**Table of distance to the site's neighbours, maximum atomic spin moment and change in volume per atom for point defects in crystals that contain molybdenum**

Listed here are 11 point defects in crystals that contain molybdenum together with their distance to the site's neighbours, maximum atomic spin moment and change in volume per atom, each obtained from a PBE calculation in VASP.

| crystal | crystal structure | defect | mean distance to neighbours (Å) | max. spin moment of an atom (μB) | change in volume (%) |
|---|---|---|---|---|---|
| FePt2MoSn2 | R3m | Au-doped, cell of 24 atoms | 2.7328 | 3.2 | 0.814 |
| Al2CoMo | P4/mmm | Fe-doped, cell of 32 atoms | 2.7468 | 2.5 | -0.879 |
| Li2ZrMoO6 | R3 | Co-doped, cell of 40 atoms | 2.0679 | 2.3 | -0.093 |
| Mo | bcc | 12.5% Fe | 2.7107 | 2.2 | -3.057 |
| NiMoSi | half-Heusler | 25% Co | 2.4071 | 0.9 | -0.729 |
| Ti3CoRuMo | P4mm | 8.33% Ta, +0.5% biaxial strain in the (001) plane | 2.7244 | 0.6 | 0.334 |
| Co3Mo | P6_3/mmc | Ru-doped, cell of 24 atoms | 2.5719 | 0.5 | 1.577 |
| CaMoO4 | I4_1/a | 6.25% N | 1.8379 | 0.5 | 0.674 |
| WMoN2 | P3m1 | 16.7% V | 1.8870 | 0.4 | -0.662 |
| WMoO6 | P4mm | N-doped, cell of 32 atoms | 1.8032 | 0.4 | 0.152 |
| Ba2ZnMoO6 | Fm-3m | N-doped, cell of 40 atoms | 1.9277 | 0.3 | 0.503 |

The distance to the site's neighbours and the maximum atomic spin moment tend to rise together: a larger distance to the site's neighbours usually comes with a larger maximum atomic spin moment. Ti3CoRuMo with 8.33% Ta goes against this trend. Its distance to the site's neighbours is larger than that of Co-doped Li2ZrMoO6, 2.7244 Å against 2.0679 Å. Yet its maximum atomic spin moment is smaller, 0.6 μB against 2.3 μB. The tendency is broken again by N-doped Ba2ZnMoO6 and CaMoO4 with 6.25% N. With 1.9277 Å, the distance to the site's neighbours of N-doped Ba2ZnMoO6 is larger than the 1.8379 Å of CaMoO4 with 6.25% N, whereas its maximum atomic spin moment is smaller, at 0.3 μB compared with 0.5 μB. A similar distance to the site's neighbours does not mean a similar maximum atomic spin moment here: Fe-doped Al2CoMo and Ti3CoRuMo with 8.33% Ta have distances to the site's neighbours of 2.7468 Å and 2.7244 Å, but maximum atomic spin moments of 2.5 μB and 0.6 μB.